# Computed volume per atom and density for a set of crystals of space group P4mm that contain silicon

The table below lists the volume per atom and density of 9 crystals of space group P4mm that contain silicon, as calculated with PBE in Quantum ESPRESSO. Unlike the other columns, the mean atomic mass is obtained directly from the composition.

| crystal | mean atomic mass (u) | volume per atom (Å³) | density (g/cm³) |
|---|---|---|---|
| NiPtSi2 | 77 | 13.339 | 9.646 |
| Mn2Al2GaSi | 44 | 14.497 | 4.995 |
| HfTiCu2Si4 | 58 | 14.551 | 6.645 |
| TaNi2Si | 82 | 12.888 | 10.515 |
| Sc2V2SiGe | 49 | 16.913 | 4.787 |
| ZrHfCu2Si4 | 64 | 15.447 | 6.841 |
| ScZrCu2Si4 | 47 | 15.641 | 4.984 |
| CoRuSi2 | 54 | 12.368 | 7.256 |
| Li2Be2SiS | 15 | 13.623 | 1.870 |

When the crystals are compared in pairs, the one with the higher density usually also has the higher mean atomic mass. Compare Mn2Al2GaSi and Sc2V2SiGe: the density is higher for Mn2Al2GaSi (4.995 g/cm³ against 4.787 g/cm³), whereas the mean atomic mass of Mn2Al2GaSi is lower (44 u against 49 u). This does not follow the tendency. Heavier atoms are found in Sc2V2SiGe than in Mn2Al2GaSi, yet Sc2V2SiGe has the lower density. The cause is the volume per atom, which is 16.913 Å³ for Sc2V2SiGe and 14.497 Å³ for Mn2Al2GaSi.